This table holds calculated density and volume per atom for 6 crystals that contain iodine. The method was PBE, and the program was VASP 6.6.1. The column of mean atomic mass needs no calculation. The formula fixes it.

| crystal | structure | mean atomic mass (u) | density (g/cm³) | volume per atom (Å³) |
|---|---|---|---|---|
| Tl2I5 | F-43m | 149.0 | 3.660 | 67.6 |
| MgI | zinc blende | 75.6 | 2.627 | 47.8 |
| KI2 | fluorite | 97.6 | 3.395 | 47.8 |
| PbSe2I2 | I4/mmm | 123.8 | 5.919 | 34.7 |
| ZnH2I4 | P4/mmm | 82.1 | 4.145 | 32.9 |
| CuI | NiAs type | 95.2 | 6.616 | 23.9 |

The volume per atom is largest for Tl2I5 and smallest for CuI. The two values are 67.6 Å³ and 23.9 Å³. A higher density usually goes with a smaller volume per atom in this table.

Not all pairs follow the trend. Tl2I5 has a higher density than MgI (3.660 g/cm³ vs. 2.627 g/cm³). Its volume per atom is larger, though: 67.6 Å³ vs. 47.8 Å³. Tl2I5 takes more room per atom than MgI. Its mean atomic mass is higher, 149.0 u against 75.6 u. Since density is mass over volume per atom, Tl2I5 ends up denser.